Take 6 crystals that contain cerium. Their density of states near the Fermi level, degree of spin polarisation near the Fermi level and net spin moment per atom were worked out with r2SCAN in VASP, and that is what the table shows. All crystal structures had been relaxed with PBE before these calculations were run. The mean atomic mass is just the formula worked out, not something the calculations produce.

| crystal | structure | mean atomic mass (u) | DOS within 0.2 eV of the Fermi level (states/eV per atom) | degree of spin polarisation (%) | net moment per atom (μB) |
|---|---|---|---|---|---|
| Ce3Al | P6_3/mmc | 111.84 | 2.1 | 43.13 | 0.674 |
| CeY | R-3m | 114.51 | 2.0 | 39.67 | 0.656 |
| CeAsS | P4/nmm | 82.37 | 1.7 | 86.06 | 0.232 |
| CeTi2Sn2Sb | P4mm | 99.17 | 1.3 | 67.21 | 0.548 |
| CeTi2Ge2Sb | P4mm | 83.81 | 1.1 | 59.15 | 0.474 |
| CeIn5Rh | P4/mmm | 116.73 | 0.5 | 29.26 | 0.148 |

Of all the crystals here, the net spin moment per atom is largest for Ce3Al (0.674 μB) and smallest for CeIn5Rh (0.148 μB). Looking across the table, a larger net spin moment per atom tends to come with a higher density of states near the Fermi level. An exception is CeTi2Sn2Sb: its net spin moment per atom is larger than that of CeAsS (0.548 μB against 0.232 μB), yet its density of states near the Fermi level is lower (1.3 states/eV per atom against 1.7 states/eV per atom).